Results for crystals of space group R-3m: minimum direct gap, formation energy and lattice parameter a

Listed here are minimum direct gap, formation energy and lattice parameter a for 6 crystals of space group R-3m. The values were obtained from calculations with BLYP+D3(BJ) in SIESTA.

| crystal | minimum direct gap (eV) | formation energy (eV/atom) | a (Å) |
|---|---|---|---|
| Sr2PI | 1.827 | -1.93 | 4.47 |
| Ba2PI | 1.566 | -1.91 | 4.70 |
| Ca2PI | 1.918 | -1.91 | 4.23 |
| KN3 | 4.329 | -0.44 | 4.14 |
| LiN3 | 3.740 | -0.41 | 3.22 |
| NaN3 | 4.091 | -0.38 | 3.57 |

In general, the minimum direct gap is smaller where the lattice parameter a is larger. An exception is seen for KN3 and LiN3: KN3 has the larger lattice parameter a of the two (4.14 Å against 3.22 Å), yet its minimum direct gap is larger (4.329 eV against 3.740 eV). The minimum direct gap increases steadily down the group in the series LiN3 3.740 eV, NaN3 4.091 eV, KN3 4.329 eV, in which only one element is varied.